Values of defect formation energy and outward shift of the neighbours across cadmium vacancies

For this entry we calculated the defect formation energy and outward shift of the neighbours of 10 cadmium vacancies, using SevenNet-l3i5 as implemented in SevenNet.

| crystal | crystal structure | defect | defect formation energy (eV) | mean outward shift of neighbours (Å) |
|---|---|---|---|---|
| Cd3TeS2 | P3m1 | Cd vacancy (next to 1 S and 3 Te), −3% biaxial strain in the (0001) plane, cell of 23 atoms | 0.8 | -0.33 |
| CdSbO3 | R3 | Cd vacancy (site 2 of 2), cell of 29 atoms | 0.9 | 0.15 |
| Cd4Te3Se | R3m | Cd vacancy (site 2 of 2), −3% biaxial strain in the (111) plane, cell of 31 atoms | 1.0 | -0.39 |
| Cd3As2 | P4_2/nmc | Cd vacancy (site 2 of 3), cell of 39 atoms | 1.0 | -0.15 |
| ZnCdTeSe | R3m | Cd vacancy, cell of 27 atoms | 2.2 | -0.24 |
| Cd3TeSeS | P3m1 | Cd vacancy (next to 3 S and 1 Te), cell of 35 atoms | 2.3 | 0.01 |
| In2CdSe4 | P-42m | Cd vacancy, cell of 27 atoms | 2.5 | -0.69 |
| ZnCd2SeS2 | P3m1 | Cd vacancy (next to 1 S and 3 Se), cell of 23 atoms | 2.6 | -0.29 |
| MgZnCd4Se6 | Cm | Cd vacancy (site 4 of 4), cell of 35 atoms | 2.7 | -0.25 |
| MgCd2O3 | P-3m1 | Cd vacancy, cell of 23 atoms | 3.4 | 0.10 |

The largest outward shift of the neighbours belongs to the Cd vacancy in CdSbO3, with 0.15 Å, and the smallest outward shift of the neighbours to the Cd vacancy in In2CdSe4, with -0.69 Å. Plotting the defect formation energy against the outward shift of the neighbours for this set gives no clear pattern.

The defect energies refer to neutral defects, with atoms exchanged with the pure elements.